## The minimum optical phonon frequency and elastic constant C33 of crystals of space group R-3m

Here are 11 crystals of space group R-3m, each with its minimum optical phonon frequency and elastic constant C33. None of these numbers is measured. They come from PET-MAD-S 1.6 calculations that I ran in UPET 0.3.1.

| crystal | min. optical phonon at Γ (cm⁻¹) | C33 (GPa) |
|---|---|---|
| ScZrH4 | 185.49 | 197.2 |
| ScAl2InN4 | 124.58 | 511.0 |
| Sc6InN7 | 86.90 | 415.2 |
| KLuF4 | 84.66 | 85.7 |
| Ta4V3C7 | 61.66 | 372.7 |
| BaSrCl2F2 | 40.46 | 28.7 |
| GaPd3Pb2 | −33.69 | 181.2 |
| Mg6As3P | −39.86 | 117.4 |
| ZnPbTe2 | −47.44 | 79.2 |
| Li3AgSe2 | −66.54 | 78.3 |
| Ga2SbBr | −80.55 | 54.1 |

The minimum optical phonon frequency and the elastic constant C33 largely move in step: the higher the one, the higher the other, as a rule. The rule does not hold for BaSrCl2F2 compared with ZnPbTe2. Its minimum optical phonon frequency is higher (40.46 cm⁻¹ versus −47.44 cm⁻¹), but its elastic constant C33 is lower (28.7 GPa versus 79.2 GPa). The minimum optical phonon frequencies range from −80.55 cm⁻¹ for Ga2SbBr up to 185.49 cm⁻¹ for ScZrH4. I list imaginary frequencies as negative numbers in the table. Wherever one appears, the structure is not stable as it stands.